# Computed minimum optical phonon frequency and bulk modulus for a set of crystals of space group Fmmm

For 11 crystals of space group Fmmm, the minimum optical phonon frequency and bulk modulus were calculated with MACE-MPA-0 in MACE 0.3.16. The results follow.

```
crystal    min. optical phonon at Γ (cm⁻¹)  bulk modulus (GPa)
Al2Co3Au3                            -50.0               149.9
Cr2Mo5                                67.2               299.1
Ta2Mo3                                72.5               281.3
Al2Co3Ag3                            -76.8               126.2
CsSnPbCl5                            -60.2                 9.8
TiTa2Al9                              88.1               151.7
CsSnPbBr5                            -51.0                10.2
K5Sr2P3                               47.1                21.2
Mn2Fe3                                60.5               102.0
HfCoW                                 43.7               170.4
CoNiB                                124.5               242.1
```

The bulk modulus and the minimum optical phonon frequency broadly increase together across the table. The trend does not hold for Al2Co3Au3 against K5Sr2P3. Although Al2Co3Au3 has a higher bulk modulus, 149.9 GPa compared with 21.2 GPa, its minimum optical phonon frequency of -50.0 cm⁻¹ is lower than the 47.1 cm⁻¹ of K5Sr2P3. A further exception is Cr2Mo5, which has a higher bulk modulus than TiTa2Al9 (299.1 GPa against 151.7 GPa), yet its minimum optical phonon frequency is lower: 67.2 cm⁻¹ against 88.1 cm⁻¹. The highest minimum optical phonon frequency in the table belongs to CoNiB (124.5 cm⁻¹), the lowest to Al2Co3Ag3 (-76.8 cm⁻¹). The bulk modulus hardly separates Al2Co3Au3 (149.9 GPa) from TiTa2Al9 (151.7 GPa). Their minimum optical phonon frequencies, -50.0 cm⁻¹ and 88.1 cm⁻¹, differ distinctly. The phonon frequencies in this table follow the usual convention, with imaginary frequencies shown as negative numbers. Where these occur, the structure is unstable in its present form.